I've put the minimum direct gaps of 13 crystals of four elements into the table below. The figures come from PBEsol calculations run in Quantum ESPRESSO 7.5. The crystal structures themselves come from an earlier relaxation with PBE. Just to be clear, the mean atomic masses are not computed results but are simply derived from the formulae.

```
crystal             minimum direct gap (eV)  mean atomic mass (u)
K6TaNbSe16 (C2)                       0.702                    74
CaZn2HgS4 (P3m1)                      0.848                    62
LiTa2AgO6 (Cmmm)                      1.618                    57
Hf2TiSnO8 (P-42m)                     3.198                    54
Sr2HfTiO6 (I4/m)                      2.672                    50
NaLiTa2O6 (Amm2)                      2.860                    49
NaLiTa2O6 (Cmmm)                      2.758                    49
Sr2TiSnO6 (I4/m)                      2.866                    44
AlGaIn2O6 (P-6m2)                     1.861                    42
Mg2ZrHfO6 (P4/mmm)                    1.072                    41
ZrHfSi2O8 (I-4)                       4.429                    38
LaYAl2O6 (R32)                        4.564                    38
Li2HIO (Pnma)                         4.246                    32
```

If you compare two crystals, the one with the larger minimum direct gap usually has the lower mean atomic mass. There are exceptions, such as Hf2TiSnO8 compared with Mg2ZrHfO6. The minimum direct gap is larger for Hf2TiSnO8, at 3.198 eV rather than 1.072 eV, and yet the mean atomic mass is higher, at 54 u rather than 41 u.